### Distance to the site's neighbours and change in volume per atom for a set of point defects in crystals that contain sodium

The table lists the distance to the site's neighbours and change in volume per atom of 10 point defects in crystals that contain sodium, calculated with PET-OMat-S in UPET 0.3.1.

| crystal | crystal structure | defect | mean distance to neighbours (Å) | change in volume (%) |
|---|---|---|---|---|
| NaCu2 | cubic Laves | Cd-doped, cell of 24 atoms | 2.69 | 3.8 |
| KNaSe | Pnma | 25% Cd | 3.00 | 1.9 |
| NaCrSe2 | R-3m | Te-doped, cell of 28 atoms | 2.71 | 1.8 |
| NaLi2AgS2 | P-4m2 | Mg-doped, cell of 24 atoms | 2.60 | 1.6 |
| Na2Se | antifluorite | Sr-doped, cell of 48 atoms | 2.97 | 1.5 |
| NaYS2 | R-3m | Bi-doped, cell of 28 atoms | 2.83 | 1.0 |
| Na2Re2AsP | P4mm | S-doped, +3% biaxial strain in the (001) plane, cell of 24 atoms | 2.39 | -0.1 |
| Na3AsS4 | I-43m | Si-doped, cell of 32 atoms | 2.15 | -0.7 |
| NaLiY2S4 | C2/m | 12.5% Hf | 2.58 | -1.5 |
| Na2ZnSe2 | Ibam | 25% N | 2.00 | -10.2 |

KNaSe with 25% Cd shows the largest distance to the site's neighbours, 3.00 Å. At the other end, Na2ZnSe2 with 25% N has the smallest distance to the site's neighbours, 2.00 Å. On the whole, the distance to the site's neighbours and the change in volume per atom rise together, with a larger distance to the site's neighbours mostly matching a larger change in volume per atom. The tendency does not hold for Sr-doped Na2Se and Cd-doped NaCu2. Although Sr-doped Na2Se has a larger distance to the site's neighbours, 2.97 Å compared with 2.69 Å, its change in volume per atom of 1.5 % is smaller than the 3.8 % of Cd-doped NaCu2. The same kind of deviation occurs for Bi-doped NaYS2 and Mg-doped NaLi2AgS2. Bi-doped NaYS2 shows the larger distance to the site's neighbours of the two, 2.83 Å compared with 2.60 Å. Its change in volume per atom is still smaller than that of Mg-doped NaLi2AgS2, 1.0 % compared with 1.6 %.